Calculated volume per atom, bulk modulus and Debye temperature of crystals that contain phosphorus

Below are the volume per atom, bulk modulus and Debye temperature of 15 crystals that contain phosphorus. All values come from calculations with PET-OMAD-S in UPET.

```json
[
  {"crystal": "K4Mg4Sb3P", "structure": "I4mm", "volume per atom (Å³)": 29.615, "bulk modulus (GPa)": 22.5, "elastic Debye temperature (K)": 235.9},
  {"crystal": "Ca6SbPCl6", "structure": "P4/mmm", "volume per atom (Å³)": 27.205, "bulk modulus (GPa)": 38.6, "elastic Debye temperature (K)": 338.7},
  {"crystal": "Sn2Pb2P2BrCl", "structure": "P2/m", "volume per atom (Å³)": 26.782, "bulk modulus (GPa)": 43.0, "elastic Debye temperature (K)": 182.2},
  {"crystal": "In8As4P3N", "structure": "R3m", "volume per atom (Å³)": 25.352, "bulk modulus (GPa)": 60.8, "elastic Debye temperature (K)": 253.2},
  {"crystal": "Li2CuP", "structure": "P6_3/mmc", "volume per atom (Å³)": 13.120, "bulk modulus (GPa)": 62.1, "elastic Debye temperature (K)": 514.0},
  {"crystal": "Ga7SbAs5P", "structure": "R3m", "volume per atom (Å³)": 23.093, "bulk modulus (GPa)": 62.6, "elastic Debye temperature (K)": 305.0},
  {"crystal": "AlGaSbP", "structure": "I-4m2", "volume per atom (Å³)": 24.228, "bulk modulus (GPa)": 63.0, "elastic Debye temperature (K)": 320.1},
  {"crystal": "MgGa2P2", "structure": "P6_3/mmc", "volume per atom (Å³)": 19.020, "bulk modulus (GPa)": 69.8, "elastic Debye temperature (K)": 398.3},
  {"crystal": "Sr2CaMgCu4P4", "structure": "C2/m", "volume per atom (Å³)": 18.167, "bulk modulus (GPa)": 74.7, "elastic Debye temperature (K)": 391.2},
  {"crystal": "Y2PS", "structure": "P4/mmm", "volume per atom (Å³)": 21.172, "bulk modulus (GPa)": 94.3, "elastic Debye temperature (K)": 400.0},
  {"crystal": "ScP", "structure": "rock salt", "volume per atom (Å³)": 18.048, "bulk modulus (GPa)": 99.0, "elastic Debye temperature (K)": 522.7},
  {"crystal": "InB4P5", "structure": "Cm", "volume per atom (Å³)": 13.586, "bulk modulus (GPa)": 132.8, "elastic Debye temperature (K)": 680.2},
  {"crystal": "MoAsP", "structure": "Cmc2_1", "volume per atom (Å³)": 15.458, "bulk modulus (GPa)": 164.9, "elastic Debye temperature (K)": 484.6},
  {"crystal": "TaNbP2", "structure": "P4/mmm", "volume per atom (Å³)": 15.847, "bulk modulus (GPa)": 188.5, "elastic Debye temperature (K)": 337.1},
  {"crystal": "TaP", "structure": "rock salt", "volume per atom (Å³)": 15.783, "bulk modulus (GPa)": 195.2, "elastic Debye temperature (K)": 319.6}
]
```

The volume per atom and the bulk modulus tend to move in opposite directions: crystals with a larger volume per atom mostly show a lower bulk modulus. Compare Y2PS and Li2CuP. Although the volume per atom of Y2PS is larger (21.172 Å³ against 13.120 Å³), its bulk modulus (94.3 GPa) is higher than the 62.1 GPa of Li2CuP. On average, the bulk modulus is 46.7 GPa for the 4 crystals that contain antimony and 107.7 GPa for the rest. Of all entries, TaP shows the highest bulk modulus and K4Mg4Sb3P the lowest, with 195.2 GPa and 22.5 GPa respectively. These results do not show whether each crystal can be made. Some are known only on paper.